**Crystals that contain titanium: formation energy and mean nearest-neighbour distance**

The table below lists formation energy and mean nearest-neighbour distance for 8 crystals that contain titanium. All values were calculated with SevenNet-0 in SevenNet 0.13.0.

```
crystal            formation energy (eV/atom)  mean nearest-neighbour distance (Å)
TiAg (P4/nmm)                           -0.11                               2.8614
Ti2Ag (I4/mmm)                          -0.13                               2.8420
TiW3 (P2/m)                             -0.21                               2.6856
TiAl (Pmma)                             -0.42                               2.7971
ZrTiSi4 (F222)                          -0.58                               2.5765
TiCr3Cu2S8 (R-3m)                       -0.80                               2.3072
Ti2N (rutile)                           -1.40                               2.0766
CsTiSeO (Pmm2)                          -1.66                               2.3466
```

For mean nearest-neighbour distance, TiAg is at the top with 2.8614 Å. Ti2N is at the bottom with 2.0766 Å. Crystals with a higher formation energy mostly have a larger mean nearest-neighbour distance as well. It is a tendency, not a strict rule. TiW3 is one case that doesn't fit. Its formation energy of -0.21 eV/atom is higher than the -0.42 eV/atom of TiAl. Its mean nearest-neighbour distance of 2.6856 Å is smaller than the 2.7971 Å of TiAl.